Computed change in volume per atom and distance to the site's neighbours of point defects in crystals that contain magnesium

For 17 point defects in crystals that contain magnesium we calculated the change in volume per atom and distance to the site's neighbours with MACE-MPA-0 in MACE, and the table collects the results.

```
crystal,crystal structure,defect,change in volume (%),mean distance to neighbours (Å)
Mg,hcp,2.78% Si,-1.3,3.11
Mg2GeSnN4,Pc,25% Cu,-1.2,2.11
Na4MgAu,I422,"Cd-doped, cell of 24 atoms",-0.4,2.85
Mg2Si2AsP3,C2,4.17% S,-0.2,2.47
MgGeN2,Pna2_1,"O-doped, cell of 32 atoms",0.1,2.06
Mg2ZnSi2GeP6,Cm,5.56% S,0.4,2.40
MgZn3S4,Pm,"Cl-doped, cell of 32 atoms",0.4,2.65
MgCu2O3,Pmmn,"Fe-doped, cell of 48 atoms",0.4,2.08
MgZnO2,Cm,8.33% N,0.7,2.00
MgTe,wurtzite,"Sb-doped, cell of 36 atoms",0.9,2.74
MgGa2O4,Imma,"In-doped, cell of 56 atoms",1.5,2.07
Mg3P2,Pn-3m,25% Se,2.4,2.78
Sr2MgSO6,Fm-3m,"Ag-doped, cell of 40 atoms",3.4,2.25
MgAl2O4,Imma,12.5% F,3.4,2.11
MgRh2O4,spinel,"Sb-doped, cell of 28 atoms",3.7,2.21
Mg2ZnO3,Immm,6.67% As,7.7,2.36
Mg3Zn2CdS6,P3m1,16.7% I,8.6,2.92
```

Sorting by distance to the site's neighbours tells you little about the change in volume per atom. The two don't follow each other in any obvious way in this set. Mg2ZnSi2GeP6 with 5.56% S and Mg2ZnO3 with 6.67% As have nearly the same distance to the site's neighbours, 2.40 Å and 2.36 Å, but their change in volume per atom differs clearly: 0.4 % against 7.7 %.